**The band gap and effective electron mass of crystals of space group C2/m that contain oxygen**

The following table contains the band gap and effective electron mass of 13 crystals of space group C2/m that contain oxygen. None of the values are measured. They were obtained from calculations with PBEsol in CP2K. Structural relaxation was done separately, with r2SCAN, before the properties were calculated. While the other quantities were calculated, the mean atomic mass is obtained simply from the formula.

```
crystal,band gap (eV),electron mass (mₑ),mean atomic mass (u)
TaAlO4,4.09,1.17,45.3
NbVO5,1.07,0.63,32.0
ZrHf2GeO8,2.28,0.62,54.1
HfCdO3,2.48,0.40,67.8
Pb2SO5,3.01,0.55,65.8
Pb2TeO5,1.54,0.55,77.7
CdSnO3,0.68,0.18,55.8
LaScO3,2.90,1.00,46.4
Na2TaO3,0.67,2.04,45.8
CdSiO3,1.60,0.28,37.7
Lu2ScAlO6,3.79,0.54,51.8
In2O3,0.76,0.14,55.5
HfMoN2O2,0.73,0.71,55.7
```

Among the crystals in the table, TaAlO4 has the largest band gap, at 4.09 eV, and Na2TaO3 the smallest, at 0.67 eV. The band gap does not follow the effective electron mass in any evident way here.